### Films with (100) faces: calculated electron affinity, minimum direct gap and ionisation energy

For 12 films with (100) faces, the table reports electron affinity, minimum direct gap and ionisation energy as obtained from calculations with PW91. These calculations were carried out in VASP 6.6.1. The crystal structures were relaxed beforehand with PBE.

| crystal | crystal structure | film | electron affinity (eV) | minimum direct gap (eV) | ionisation energy (eV) |
|---|---|---|---|---|---|
| HfO2(100) | Pca2_1 | 13.2 Å | 2.948 | 4.14 | 7.09 |
| Na3HF2(100) | C2/m | 10.0 Å | 1.039 | 3.61 | 4.55 |
| CdSO4(100) | Pmn2_1 | 6.6 Å | 4.802 | 3.19 | 7.72 |
| SiGeO4(100) | Cmmm | 6.1 Å | 5.177 | 3.07 | 8.25 |
| LaTi2TaO8(100) | I-4m2 | 10.6 Å | 4.097 | 2.76 | 6.78 |
| MgSiN2(100) | Pna2_1 | 8.0 Å | 2.715 | 2.17 | 4.82 |
| Ga2O3(100) | C2/m | 12.1 Å | 5.105 | 2.01 | 7.11 |
| GaAlAs2(100) | Pmn2_1 | 8.1 Å | 3.860 | 1.73 | 5.41 |
| ScSnSe2I(100) | I-4m2 | 9.0 Å | 4.315 | 1.39 | 5.71 |
| Cs2Se3(100) | Cmc2_1 | 8.1 Å | 3.312 | 1.11 | 4.42 |
| BiSbSe3(100) | Pnma | 11.6 Å | 4.426 | 1.06 | 5.38 |
| Pb5Te2Se3(100) | C2/m | 19.4 Å | 4.168 | 0.55 | 4.72 |

In most cases, a higher ionisation energy goes with a larger electron affinity. HfO2(100) runs against this tendency when compared with BiSbSe3(100). Its ionisation energy is higher, with 7.09 eV as opposed to 5.38 eV. Its electron affinity, however, is smaller, with 2.948 eV as opposed to 4.426 eV. The tendency also fails for MgSiN2(100) and Cs2Se3(100). Of the two, MgSiN2(100) has the higher ionisation energy, at 4.82 eV, while Cs2Se3(100) has 4.42 eV. The electron affinity of MgSiN2(100), at 2.715 eV, is smaller than that of Cs2Se3(100), at 3.312 eV. Of the crystals listed, SiGeO4(100) has the highest ionisation energy, at 8.25 eV. The lowest ionisation energy belongs to Cs2Se3(100), at 4.42 eV.